Values of band gap and electron affinity for films that contain copper

Here you'll find 6 films that contain copper. For each, the band gap and electron affinity were calculated with PBE in GPAW with local orbitals. All geometries were relaxed with PBEsol first, and the values here were calculated on those.

| crystal | crystal structure | film | band gap (eV) | electron affinity (eV) |
|---|---|---|---|---|
| Cu2GeSe3(100) | Imm2 | 4.0 Å | 0.6 | 3.8 |
| Cu2BrCl(010) | Pmc2_1 | 19.9 Å | 0.6 | 3.7 |
| GaCuSe2(110) | I-42d | 5.9 Å | 0.7 | 4.4 |
| InCuSe2(110) | I-42d | 6.1 Å | 0.7 | 4.2 |
| GaCuSeS(010) | Cc | 11.5 Å | 1.2 | 3.9 |
| CuInS2(110) | I-42d | 3.9 Å | 1.5 | 3.7 |

There is no clear connection between the electron affinity and the band gap for these crystals.